The table below lists the refractive index and band gap of 7 crystals that contain sulfur, calculated with SG4 in VASP. All structures had first been relaxed with a separate method, r2SCAN. The mean atomic mass is not a calculated result. It follows directly from the formula.

| crystal | long-wavelength refractive index | band gap (eV) | mean atomic mass (u) |
|---|---|---|---|
| Mg2SeS (I-42d) | 2.118 | 2.8 | 39.91 |
| MgZn3Se2S2 (C2) | 2.458 | 1.9 | 55.31 |
| Li3TaSe3S (R3m) | 1.809 | 2.8 | 58.84 |
| Zn2SeS (I-42d) | 2.587 | 1.6 | 60.45 |
| NaLi2TaSe3S (Cm) | 1.717 | 2.7 | 60.85 |
| Na2LiTaSe3S (Cm) | 1.635 | 2.8 | 62.86 |
| Na3TaSe3S (R3m) | 1.563 | 2.8 | 64.86 |

There is a clear tendency in the table. Crystals whose refractive index is higher usually have a mean atomic mass that is lower. Mg2SeS and Zn2SeS break the rule: Zn2SeS has a higher refractive index (2.587 against 2.118) and still a higher mean atomic mass (60.45 u against 39.91 u).

The refractive index ranges from 1.563 for Na3TaSe3S up to 2.587 for Zn2SeS. Mean refractive index: 1.681 for the 4 crystals that contain tantalum, 2.388 for all others.